### On the minimum direct gaps of crystals that contain sulfur

We calculated the minimum direct gaps of 15 crystals that contain sulfur with optB88-vdW, using VASP, and the results are given below. All structures had first been relaxed with PBE+D3(BJ). The mean atomic mass was not a calculated result but followed from the formula.

| crystal | structure | mean atomic mass (u) | minimum direct gap (eV) |
|---|---|---|---|
| WTeS | Cm | 114 | 1.3 |
| WSeS | R3m | 98 | 1.8 |
| IrS2 | Pnma | 85 | 0.6 |
| PtSnS4 | C2/m | 74 | 1.2 |
| W2MoS6 | Cm | 73 | 1.3 |
| MoSeS | R3m | 69 | 1.7 |
| TiSn2Se2S4 | P-3m1 | 63 | 0.2 |
| Sb4S3O3 | C2 | 63 | 1.8 |
| Ga2SeS | P-3m1 | 63 | 1.1 |
| GaInS2 | P-3m1 | 62 | 0.9 |
| Mo2SeS3 | C2/m | 61 | 1.4 |
| SnS2 | I-42d | 61 | 1.5 |
| SnS2 | P6_3mc | 61 | 1.4 |
| HfTiS4 | P-3m1 | 59 | 0.4 |
| SI2O6 | C2/c | 42 | 2.0 |

SI2O6 had the largest minimum direct gap, 2.0 eV, and TiSn2Se2S4 the smallest, 0.2 eV. Across the table, the minimum direct gap gave no clear indication of the mean atomic mass.